**Overview of effective hole mass and density for crystals of three elements**

Below are 6 crystals of three elements with their effective hole mass and density, as calculated in VASP 6.6.1 with AM05.

```
crystal   structure  hole mass (mₑ)  density (g/cm³)
Li4AsH       I4_1/a           0.999            1.914
Li9Sb2As       Cmcm           0.446            2.866
Si10GeSn         Cm           0.199            3.062
HfTiO4       Pmc2_1           2.945            4.364
AlInSe2      Pmn2_1           0.438            5.020
La3YO6         P3m1           2.119            6.503
```

In terms of density, Li4AsH sits at the low end with 1.914 g/cm³ and La3YO6 at the high end with 6.503 g/cm³. There is no clear pattern linking the density to the effective hole mass in this table. Li9Sb2As and AlInSe2 are a good example that a similar effective hole mass does not mean a similar density: 0.446 mₑ and 0.438 mₑ, but 2.866 g/cm³ and 5.020 g/cm³.